Point defects in crystals that contain aluminium compared by maximum atomic spin moment and maximum gap near the Fermi level

This table covers 8 point defects in crystals that contain aluminium. The maximum atomic spin moment and maximum gap near the Fermi level shown for each were calculated with HSE06+D3(BJ), with VASP as the code. The geometries come from an earlier relaxation with PBEsol.

| crystal | crystal structure | defect | max. spin moment of an atom (μB) | max. gap near the Fermi level (eV) |
|---|---|---|---|---|
| GaAlAs2 | R3m | Al vacancy, cell of 27 atoms | 0.2 | 0.98 |
| AlSb | zinc blende | Al-on-Sb antisite, cell of 32 atoms | 0.1 | 0.99 |
| Al2AsP | R3m | Al vacancy (next to 1 As and 3 P), cell of 27 atoms | 0.3 | 1.36 |
| AlGaInP3 | P3m1 | Si-doped, cell of 36 atoms | 0.1 | 1.57 |
| AlAgO2 | P6_3/mmc | Cd-doped, cell of 32 atoms | 0.1 | 2.15 |
| Al2PN | Cm | 5.56% Zn | 0.1 | 2.25 |
| ZnAl4CdO8 | Cm | Al vacancy (site 2 of 4), cell of 27 atoms | 0.5 | 2.33 |
| AlN | wurtzite | Ge-doped, −0.5% biaxial strain in the (0001) plane, cell of 36 atoms | 0.2 | 4.16 |

The maximum gap near the Fermi level does not follow the maximum atomic spin moment in any obvious way here. For the maximum gap near the Fermi level, the range runs from 0.98 eV for the Al vacancy in GaAlAs2 up to 4.16 eV for Ge-doped AlN.